Computed minimum direct gap and electron affinity of some films with (010) faces

Here we compare 13 films with (010) faces by their minimum direct gap and electron affinity. The values are not measured but calculated, with r2SCAN+D3(BJ) in VASP. The crystal structures had been relaxed beforehand with another method, r2SCAN.

```
crystal             crystal structure             film  minimum direct gap (eV)  electron affinity (eV)
CaCl2(010)                       Pnnm            6.5 Å                     6.08                     2.1
KClO3(010)                     P2_1/m           11.2 Å                     5.76                     1.3
NaHO(010)                      P2_1/m            5.1 Å                     3.10                     1.4
AlIn2P3(010)                       Cc            3.5 Å                     2.56                     3.2
Al3SbPN(010)                       Cm            3.6 Å                     2.42                     3.6
Ga3AlN4(010)                       Cm            7.9 Å                     2.33                     3.6
Al3GaIn2As3P3(010)                 Cm           18.2 Å                     1.72                     4.0
BiSeI(010)                       Pnma            6.3 Å                     1.68                     4.1
Na3BiO4(010)                     P2/c           13.4 Å                     1.46                     3.5
SiGe3(010)                       Imm2  6.5 Å, H-capped                     1.19                     3.5
GaIn2SbAs2(010)                  Imm2            6.4 Å                     0.95                     4.2
AlIn2Sb2As(010)                  Imm2           19.8 Å                     0.68                     4.1
Al5SbAs3P(010)                     Cm            6.1 Å                     0.64                     5.0
```

Looking down the column for minimum direct gap, we find the largest value for CaCl2(010) (6.08 eV) and the smallest for Al5SbAs3P(010) (0.64 eV). Crystals with a larger minimum direct gap mostly have a smaller electron affinity. The tendency has exceptions. One is Al3GaIn2As3P3(010), which has a larger minimum direct gap than SiGe3(010) (1.72 eV against 1.19 eV) but an electron affinity of 4.0 eV, larger than the 3.5 eV of SiGe3(010). If we separate the 4 crystals that contain arsenic from the rest, we find a mean minimum direct gap of 1.00 eV for them and of 2.95 eV for the others.